This table holds calculated values of the formation energy and density for 9 crystals that contain antimony, obtained with PBE in VASP 6.6.1. The mean atomic mass in the table is not a result of the calculations but follows from the formula.

```
crystal	structure	formation energy (eV/atom)	mean atomic mass (u)	density (g/cm³)
GaB2Sb3	P3m1	0.35	76	5.77
Cu2Ru2SbAs	P4mm	-0.05	88	8.84
Hf6BiSb	P-6m2	-0.10	175	13.16
B5SbP4	Imm2	-0.19	30	3.86
AlGa6Sb4As3	R3m	-0.21	83	5.01
Al2SbP	P3m1	-0.30	52	3.40
Ti4Co4SbAs3	P-43m	-0.77	64	7.00
Li3SbO4	P-43m	-1.46	26	2.14
BaMnSbF	P4/nmm	-1.77	83	5.66
```

The density is highest for Hf6BiSb, at 13.16 g/cm³, and lowest for Li3SbO4, at 2.14 g/cm³. Crystals with a higher mean atomic mass tend to have a higher density as well, though the relation is not strict. The tendency does not hold for AlGa6Sb4As3 and Ti4Co4SbAs3. With 83 u against 64 u, AlGa6Sb4As3 has the higher mean atomic mass, yet its density is lower: 5.01 g/cm³ against 7.00 g/cm³. The lower density of AlGa6Sb4As3 compared with Ti4Co4SbAs3 comes entirely from volume. Each atom of AlGa6Sb4As3 occupies 27.4 Å³, each atom of Ti4Co4SbAs3 only 15.3 Å³, and this outweighs the heavier atoms of AlGa6Sb4As3.